### Mean nearest-neighbour distance and band gap of crystals of space group R-3c from calculation

The mean nearest-neighbour distance and band gap shown in the table for 13 crystals of space group R-3c are not measured but computed, using PBEsol as implemented in the unnamed plane-wave code.

| crystal | mean nearest-neighbour distance (Å) | band gap (eV) |
|---|---|---|
| Mn2O3 | 1.90 | 0.00 |
| Al5W | 2.71 | 0.00 |
| LaCoO3 | 2.01 | 0.00 |
| SeO3 | 1.82 | 0.81 |
| Pd3C | 2.05 | 0.00 |
| Ag2Br3 | 2.73 | 0.00 |
| NiCO3 | 1.44 | 0.86 |
| Mo2O3 | 2.04 | 0.00 |
| WO3 | 1.90 | 0.81 |
| K2Br3 | 3.20 | 0.00 |
| Na2Cl3 | 2.76 | 0.00 |
| Al5Mo | 2.71 | 0.00 |
| TaHO3 | 1.56 | 2.44 |

A general trend links the two properties, in that a larger band gap usually comes with a smaller mean nearest-neighbour distance. TaHO3 and NiCO3 run against this tendency. TaHO3 has the larger band gap (2.44 eV against 0.86 eV), while its mean nearest-neighbour distance of 1.56 Å is larger than the 1.44 Å of NiCO3. The mean nearest-neighbour distance ranges from 1.44 Å for NiCO3 up to 3.20 Å for K2Br3, so these two crystals mark the smallest and the largest mean nearest-neighbour distance in the table.